# Crystals of space group C2/c: density, mean nearest-neighbour distance and formation energy

Calculated values of density, mean nearest-neighbour distance and formation energy for 11 crystals of space group C2/c follow. Method: MACE-MPA-0, program: MACE.

```
crystal  density (g/cm³)  mean nearest-neighbour distance (Å)  formation energy (eV/atom)
MgTiO3              3.09                                 1.86                     −3.0329
LiNbO3              3.90                                 1.95                     −2.6088
LuTaO4              9.68                                 1.97                     −3.4606
Na2TiO3             3.44                                 2.09                     −2.5364
LaScO3              5.68                                 2.16                     −3.6739
Na2SnO3             4.66                                 2.21                     −1.8653
MoP4                4.58                                 2.23                     −0.3279
Zr2NbN3             7.42                                 2.26                     −1.4890
AgBiO2              8.71                                 2.26                     −0.8674
FeCo3               8.59                                 2.47                      0.0257
GeSn3               6.81                                 2.90                      0.0940
```

The formation energy ranges from −3.6739 eV/atom for LaScO3 to 0.0940 eV/atom for GeSn3. As a rule, the entries with higher formation energies also show larger mean nearest-neighbour distances. Compare LiNbO3 with LaScO3: formation energy −2.6088 eV/atom and −3.6739 eV/atom, mean nearest-neighbour distance 1.95 Å and 2.16 Å. Here the higher formation energy comes with the smaller mean nearest-neighbour distance. 7 entries contain oxygen. Their formation energy averages −2.5779 eV/atom, compared with −0.4243 eV/atom for the others.